### Properties of films with (100) faces that contain hydrogen: band gap and surface energy

Calculated values of band gap and surface energy are given below for 6 films with (100) faces that contain hydrogen. All calculations were performed with PBE in Quantum ESPRESSO 7.5.

```
crystal      crystal structure    film  band gap (eV)  surface energy (J/m²)
CaH2(100)                 Pnma  11.8 Å            3.1                   0.54
AlCuH4(100)               Cmmm  11.8 Å            0.0                   0.85
CaMgH4(100)             P2_1/m   5.8 Å            2.8                   0.71
ZrCoH3(100)               Cmcm   3.5 Å            0.0                   1.51
MgH2(100)               rutile  11.3 Å            3.3                   0.54
Na3HF2(100)               C2/m   5.0 Å            3.2                   0.54
```

Where the band gap is larger, the surface energy is usually lower.